For 12 crystals of four elements we ran LDA calculations in GPAW 26.7.0. The table shows the resulting minimum direct gap and effective hole mass. The geometries come from an earlier relaxation with PBEsol. The mean atomic mass does not come out of the calculations but follows from the chemical formula.

```
crystal      structure  minimum direct gap (eV)  hole mass (mₑ)  mean atomic mass (u)
RbMg4ScAs4        P2/m                      0.5             0.2                  52.7
Cs2Ge2I3Br3         Cm                      0.5             0.1                 103.1
Cd6TeSe3S2        P31m                      0.6             0.2                  91.9
Ti4PdPt3Ge4      P-43m                      0.8             0.7                  97.8
Sc2AlGaSe6          R3                      1.2             0.3                  66.0
AlGaInP3          Imm2                      1.4             0.2                  50.7
Sr2TiPbO6         P4mm                      1.4             1.5                  52.6
Al2InAsP2         P3m1                      1.5             0.2                  50.9
KYTi2O6         P4/mmm                      2.0             1.4                  32.0
YAl2InO6         P-3m1                      3.0             1.6                  35.4
RbSO2F          P2_1/m                      4.1             3.7                  33.7
KAlSiO4           P31c                      4.4             1.9                  22.6
```

If you compare pairs of crystals, the one with the larger effective hole mass mostly also has the larger minimum direct gap. Compare Ti4PdPt3Ge4 with Al2InAsP2: Ti4PdPt3Ge4 has a larger effective hole mass (0.7 mₑ versus 0.2 mₑ), and still its minimum direct gap of 0.8 eV is smaller than the 1.5 eV of Al2InAsP2.

Calculations of this kind do not tell us whether all of these crystals can actually be made. Some of them exist only on paper.